Table of change in volume per atom and distance to the site's neighbours, point defects in crystals that contain tin

For 16 point defects in crystals that contain tin, change in volume per atom and distance to the site's neighbours were computed. The method was PET-OMat-S, and the program was UPET. The table shows the results.

| crystal | crystal structure | defect | change in volume (%) | mean distance to neighbours (Å) |
|---|---|---|---|---|
| ZrMn2SnO6 | R3 | Bi-doped, cell of 40 atoms | 2.2 | 2.33 |
| Si3Ge2Sn | P3m1 | In-doped, cell of 24 atoms | 2.7 | 2.60 |
| AuSn | NiAs type | Re-doped, cell of 32 atoms | −1.1 | 2.78 |
| MnCu2SnS4 | I-42m | 6.25% Br | 2.3 | 2.75 |
| VCo2Sn | Heusler | Al-doped, cell of 32 atoms | −1.5 | 2.50 |
| Zn2Sn2Sb3As | C2 | Si-doped, cell of 32 atoms | −1.9 | 2.60 |
| Si13Sn | R3 | B-doped, cell of 28 atoms | −2.9 | 2.13 |
| Cu2ZnSnSe4 | I-42m | Pb-doped, cell of 40 atoms | 0.6 | 2.76 |
| Si3Ge5Sn2 | C2 | 6.67% C | −4.3 | 2.14 |
| Cs2SnI3Br3 | Fmm2 | 8.33% S | 0.6 | 2.47 |
| SnSb | rock salt | In-doped, cell of 32 atoms | 0.4 | 3.14 |
| SnSb2Te2S2 | R-3m | 25% Ag | −2.0 | 2.81 |
| Ag2HgSnTe2Se2 | Fmm2 | Ga-doped, cell of 32 atoms | −1.8 | 2.58 |
| Ba3Hf2SnO9 | P4/mmm | 5.56% N | 0.6 | 2.12 |
| Co3Sn2S2 | R-3m | Sb-doped, cell of 28 atoms | 0.0 | 2.73 |
| Ni3Cu3Sn2 | P-6m2 | 16.7% Ag | 3.0 | 2.73 |

Ni3Cu3Sn2 with 16.7% Ag has the largest change in volume per atom in the table, 3.0 %. The smallest change in volume per atom belongs to Si3Ge5Sn2 with 6.67% C, with −4.3 %. No clear link between the change in volume per atom and the distance to the site's neighbours appears here. Split the table by whether the crystals contain copper. The 3 that do have a mean change in volume per atom of 2.0 %. The others have a mean of −0.7 %.